## Lattice parameter a and Fermi velocity in a set of crystals of the CsCl type that contain ruthenium

Here we look at 6 crystals of the CsCl type that contain ruthenium. Their lattice parameter a and Fermi velocity were calculated with revPBE in Quantum ESPRESSO and are given in the table.

| crystal | a (Å) | mean Fermi velocity (×10⁵ m/s) |
|---|---|---|
| TaRu | 3.1857 | 2.96 |
| NbRu | 3.1866 | 3.00 |
| GaRu | 3.0415 | 4.56 |
| AlRu | 3.0147 | 5.30 |
| ZrRu | 3.2822 | 5.87 |
| TiRu | 3.0944 | 6.20 |

Knowing the Fermi velocity of a crystal here tells us little about its lattice parameter a. The largest lattice parameter a belongs to ZrRu (3.2822 Å). The smallest lattice parameter a belongs to AlRu (3.0147 Å).